## Density of states near the Fermi level and bulk modulus of crystals that contain tungsten

For 6 crystals that contain tungsten, I calculated density of states near the Fermi level and bulk modulus with PBE in VASP, and the table collects them. Keep in mind that the mean atomic mass is simply worked out from the formula.

| crystal | structure | DOS within 0.2 eV of the Fermi level (states/eV per atom) | mean atomic mass (u) | bulk modulus (GPa) |
|---|---|---|---|---|
| TiWO4 | I-4m2 | 0.334 | 49.3 | 176 |
| WSiC2 | R3m | 0.399 | 59.0 | 221 |
| WMo3N4 | P-6m2 | 0.367 | 66.0 | 351 |
| WMoSiN | Pmm2 | 0.422 | 80.5 | 252 |
| WC | zinc blende | 0.515 | 97.9 | 263 |
| TaW | Cmmm | 0.759 | 182.4 | 247 |

The highest density of states near the Fermi level in the table belongs to TaW at 0.759 states/eV per atom, and the lowest to TiWO4 at 0.334 states/eV per atom. In general, a higher density of states near the Fermi level comes with a higher mean atomic mass in this table. Against the tendency, WSiC2 and WMo3N4 stand the other way round in mean atomic mass: WSiC2 has the higher density of states near the Fermi level (0.399 states/eV per atom vs. 0.367 states/eV per atom), but a mean atomic mass of 59.0 u, which is lower than 66.0 u.